# Defect formation energy, maximum shift of a host atom and outward shift of the neighbours calculated for point defects in crystals that contain silicon

Calculated values of the defect formation energy, maximum shift of a host atom and outward shift of the neighbours for 13 point defects in crystals that contain silicon are summarized below. The calculations used PET-OMat-S as implemented in UPET 0.3.1.

```
crystal,crystal structure,defect,defect formation energy (eV),max. shift of a host atom (Å),mean outward shift of neighbours (Å)
Si5Ge3,Amm2,"Ge vacancy (site 2 of 2), cell of 31 atoms",2.814,2.164,-0.63
Si3Sn,P-6m2,"Si vacancy (next to 1 Si and 3 Sn), cell of 31 atoms",1.234,0.412,-0.27
SnSiO4,C222_1,"Si vacancy, cell of 23 atoms",14.174,0.851,-0.27
Si11Ge,Pmm2,"Si vacancy (site 5 of 7), cell of 23 atoms",3.291,0.592,-0.23
Si4Ge3Sn,P3m1,"Si vacancy (next to 3 Ge and 1 Si), cell of 31 atoms",2.531,0.250,-0.10
Ti8Si7Ge,Pmmm,"Ti vacancy (site 2 of 4), cell of 31 atoms",1.595,0.121,-0.05
Cr2MoSi6,C222,"Cr-on-Mo antisite, cell of 36 atoms",0.216,0.049,-0.04
Co2NiSi6,P-3m1,"Co-on-Ni antisite, cell of 36 atoms",-0.186,0.029,-0.03
W2MoSi6,Fmmm,"Si vacancy (next to 1 Mo, 5 Si and 4 W), cell of 26 atoms",2.289,0.105,0.01
MnNi2Si,Heusler,"Si-on-Ni antisite, cell of 32 atoms",1.512,0.125,0.05
Si2GeN4,Pm,"Ge-on-Si antisite (site 1 of 4), cell of 28 atoms",2.332,0.084,0.08
NiSi2,fluorite,"Ni-on-Si antisite, cell of 24 atoms",-0.904,0.121,0.10
Si7C,Cm,"Si-on-C antisite, −0.75% biaxial strain in the (001) plane, cell of 32 atoms",-0.801,0.340,0.33
```

Among these crystals, the Si vacancy in SnSiO4 has the highest defect formation energy, 14.174 eV, and the Ni-on-Si antisite in NiSi2 the lowest, -0.904 eV. In general, the outward shift of the neighbours is smaller where the defect formation energy is higher, with some exceptions. An example that departs from the trend is the Ge-on-Si antisite in Si2GeN4. Its defect formation energy of 2.332 eV lies above the 1.234 eV of the Si vacancy in Si3Sn, yet its outward shift of the neighbours is larger: 0.08 Å against -0.27 Å.

Each defect is neutral, and its energy is defined for atoms exchanged with the pure elements.